# Films with (110) faces that contain iron: calculated mean nearest-neighbour distance and maximum atomic spin moment

For 13 films with (110) faces that contain iron, the mean nearest-neighbour distance and maximum atomic spin moment were calculated with PBE in VASP. The values are collected in the following table.

```
crystal,crystal structure,film,mean nearest-neighbour distance (Å),max. spin moment of an atom (μB)
Hf2FeCoSi2(110),–,"8 Å, Fe at the surface",2.399,1.05
ZnAl3FeNi3(110),P4mm,8.3 Å,2.461,2.08
AlFe(110),–,"8 Å, Al at the surface",2.507,2.11
Fe(110),–,"10 Å, Fe at the surface",2.448,2.54
Fe2CoNiB2(110),Fmm2,7.2 Å,2.035,2.75
FeCo(110),CsCl type,8.0 Å,2.413,2.88
FeCo4(110),I4/mmm,3.5 Å,2.381,2.88
FeCo2Pd(110),P4mm,7.5 Å,2.438,2.97
FeNi2Pt(110),Pmmm,6.4 Å,2.520,3.04
FeRh(110),CsCl type,17.0 Å,2.578,3.23
Fe2NiNO(110),I4mm,7.9 Å,1.940,3.50
Mn2Fe3Ni5(110),–,"9 Å, Mn at the surface",2.485,3.82
MnFeNi2(110),P4/mmm,5.6 Å,2.470,3.87
```

Within this set, the maximum atomic spin moment does not follow the mean nearest-neighbour distance in any clear way. Among these crystals, MnFeNi2(110) has the largest maximum atomic spin moment, at 3.87 μB, and Hf2FeCoSi2(110) the smallest, at 1.05 μB. ZnAl3FeNi3(110) and MnFeNi2(110) have nearly the same mean nearest-neighbour distance, 2.461 Å and 2.470 Å, but clearly different values of maximum atomic spin moment, 2.08 μB and 3.87 μB.